For 9 elemental crystals, density and mean nearest-neighbour distance were calculated with SCAN using GPAW 26.7.0. The results are listed below.

```json
[
  {"crystal": "Au (fcc)", "density (g/cm³)": 18.778, "mean nearest-neighbour distance (Å)": 2.91},
  {"crystal": "Pb (fcc)", "density (g/cm³)": 11.226, "mean nearest-neighbour distance (Å)": 3.51},
  {"crystal": "Mo (bcc)", "density (g/cm³)": 10.233, "mean nearest-neighbour distance (Å)": 2.72},
  {"crystal": "In (fcc)", "density (g/cm³)": 7.351, "mean nearest-neighbour distance (Å)": 3.32},
  {"crystal": "Sn (hcp)", "density (g/cm³)": 7.342, "mean nearest-neighbour distance (Å)": 3.31},
  {"crystal": "Te (P3_221)", "density (g/cm³)": 6.316, "mean nearest-neighbour distance (Å)": 2.86},
  {"crystal": "Y (hcp)", "density (g/cm³)": 4.441, "mean nearest-neighbour distance (Å)": 3.55},
  {"crystal": "C (diamond)", "density (g/cm³)": 3.561, "mean nearest-neighbour distance (Å)": 1.54},
  {"crystal": "Ca (fcc)", "density (g/cm³)": 1.562, "mean nearest-neighbour distance (Å)": 3.92}
]
```

Of all entries, Au shows the highest density and Ca the lowest: 18.778 g/cm³ against 1.562 g/cm³. In this table, density and mean nearest-neighbour distance show no clear relation.